## Calculated mean nearest-neighbour distance and ionisation energy of sheets that contain tellurium

Calculated values (r2SCAN, the unnamed code) of the mean nearest-neighbour distance and ionisation energy are listed for 9 sheets that contain tellurium.

```
crystal	mean nearest-neighbour distance (Å)	ionisation energy (eV)
LaTe2I2	2.970	6.0
Bi5SbTe2Se7	2.898	5.9
ThTe3	2.980	5.8
Ga2In2Te2SeS	2.519	5.8
GaInTe2	2.647	5.6
Bi5SbTe9	3.080	5.5
Ga3Te2Se	2.509	5.4
Bi2Sb2Te4SeS	2.911	5.4
BiSb3Te4Se2	2.967	5.2
```

Of all entries, LaTe2I2 has the highest ionisation energy and BiSb3Te4Se2 the lowest: 6.0 eV and 5.2 eV. There is no clear relation between the ionisation energy and the mean nearest-neighbour distance of these crystals.